## Computed Fermi velocity and density of states near the Fermi level for a set of crystals that contain zinc

For 9 crystals that contain zinc, the Fermi velocity and density of states near the Fermi level were calculated with PBE. The program used was FLEUR MaX-R8.1. The table below shows the results. The crystal structures were relaxed beforehand with a different method, PBEsol. Unlike the other columns, the mean atomic mass is fixed by the formula and needs no calculation.

```
crystal      structure  mean atomic mass (u)  mean Fermi velocity (×10⁵ m/s)  DOS within 0.2 eV of the Fermi level (states/eV per atom)
Ti3Zn             Pmm2                 52.25                             1.5                                                      1.025
ZnCd2Pt         P4/mmm                121.32                             9.7                                                      0.341
ZnAu         NiAs type                131.18                            10.8                                                      0.252
TiZn2Co         P4/mmm                 59.39                             3.0                                                      0.901
ZnAlPd    half-Heusler                 66.26                            10.3                                                      0.404
ZrTaZnIr          P4mm                132.44                             3.5                                                      0.806
ZnTe         rock salt                 96.49                             6.5                                                      0.489
ZnCuO2           P-4m2                 40.23                             1.6                                                      0.910
ZnSiN2           P-6m2                 30.37                             5.2                                                      0.273
```

Of all crystals in the table, ZnAu has the highest Fermi velocity and Ti3Zn the lowest. Crystals with a higher Fermi velocity mostly have a lower density of states near the Fermi level. This is a tendency, not a strict rule. The tendency does not hold for ZnAlPd and ZnSiN2. For ZnAlPd, the Fermi velocity is 10.3 ×10⁵ m/s and the density of states near the Fermi level is 0.404 states/eV per atom. For ZnSiN2, they are 5.2 ×10⁵ m/s and 0.273 states/eV per atom. So ZnAlPd has the higher Fermi velocity but the higher density of states near the Fermi level.